Calculations with PET-OMat-S in UPET 0.3.1 give the elastic constant C13 and bulk modulus of 18 crystals of two elements. The table collects the results.

```
crystal,structure,C13 (GPa),bulk modulus (GPa)
In4Ni,I4_1/a,28.3,49.4
Ge3C,P-6m2,44.1,60.6
MnFe3,R-3m,98.2,170.1
NbB2,P6/mmm,165.8,262.9
Nb2C,CdI2 type,128.2,211.2
Fe3Co2,I4/mmm,139.2,176.9
Cu4Pt,R-3m,105.3,160.3
NbSi2,P6_422,93.2,171.0
NiCu11,P-6m2,93.3,148.0
Fe4Rh,R-3m,50.7,122.2
Si5C,P3m1,57.4,98.9
SiSn4,R-3m,19.5,38.7
Co3Au5,P4mm,131.7,142.4
ScCo,CsCl type,79.7,114.0
NiRu11,P-6m2,158.1,283.4
Mn2Fe,P-3m1,44.4,137.3
Nb3P,I-42m,142.7,191.4
Tl2Pt,I4/mcm,30.7,56.8
```

On the whole, the bulk modulus is higher where the elastic constant C13 is higher. This is a tendency, not a law. Not every pair follows this. Co3Au5 has an elastic constant C13 of 131.7 GPa, and NbSi2 one of 93.2 GPa. The bulk modulus of Co3Au5 is lower, however, at 142.4 GPa compared with 171.0 GPa.